We calculated the maximum gap near the Fermi level and distance to the site's neighbours of 13 point defects in crystals that contain tellurium with r2SCAN, using VASP, and the results are given below.

```
crystal      crystal structure                             defect  max. gap near the Fermi level (eV)  mean distance to neighbours (Å)
Be3Te2S                     Cc          B-doped, cell of 36 atoms                               2.204                             2.02
CdCu2SnTe4               I-42m                            12.5% S                               0.218                             2.44
CdTe                  wurtzite                           12.5% Ge                               0.779                             2.65
Zn2TeS                    P3m1                             25% Al                               0.713                             2.68
MgHgTeSe                   R3m         In-doped, cell of 28 atoms                               0.256                             2.70
Zn3Te2Se                  P3m1                           5.56% Ga                               1.081                             2.73
Zn3CdTe2Se2                 Pm         Cl-doped, cell of 32 atoms                               1.027                             2.75
WMoTe4                       –  Bi-doped, sheet, cell of 36 atoms                               1.052                             2.87
Pb6Te2Se3S                P3m1         Sb-doped, cell of 36 atoms                               0.517                             2.96
Pb2TeS                    R-3m                           14.3% As                               0.817                             3.01
InTlTe2                 I4/mcm                             25% Pb                               0.450                             3.01
HgCdTe2                  P-4m2         Bi-doped, cell of 32 atoms                               0.577                             3.05
SnPb4Te5                  R-3m                           8.33% In                               0.447                             3.19
```

We saw no clear link between the distance to the site's neighbours and the maximum gap near the Fermi level of these crystals. Averaged over the 3 crystals that contain lead, the distance to the site's neighbours was 3.05 Å, compared with 2.69 Å for the others.